# Table of mean nearest-neighbour distance and surface energy for films with (111) faces that contain tin

Here 9 films with (111) faces that contain tin are compared by their mean nearest-neighbour distance and surface energy, each value calculated with PET-OMAD-S as implemented in UPET.

```
crystal        crystal structure    film  mean nearest-neighbour distance (Å)  surface energy (J/m²)
Rb2SnCl6(111)              Fm-3m  11.7 Å                               2.6708                    0.0
Cs2SnCl6(111)              Fm-3m  11.9 Å                               2.7039                    0.1
PtSn2(111)              fluorite   3.8 Å                               2.7612                    0.7
Ti3Sn(111)            Cu3Au type   9.6 Å                               2.7903                    1.5
Sc3Sn(111)            Cu3Au type   5.1 Å                               3.0265                    1.2
Mg3Sn(111)            Cu3Au type   5.1 Å                               3.1070                    0.6
Cs2SnI6(111)               Fm-3m  20.0 Å                               3.1200                    0.0
YSn3(111)             Cu3Au type   8.1 Å                               3.1739                    0.5
Sn(111)                      fcc  16.4 Å                               3.2690                    0.4
```

For this set, knowing surface energy tells us little about mean nearest-neighbour distance.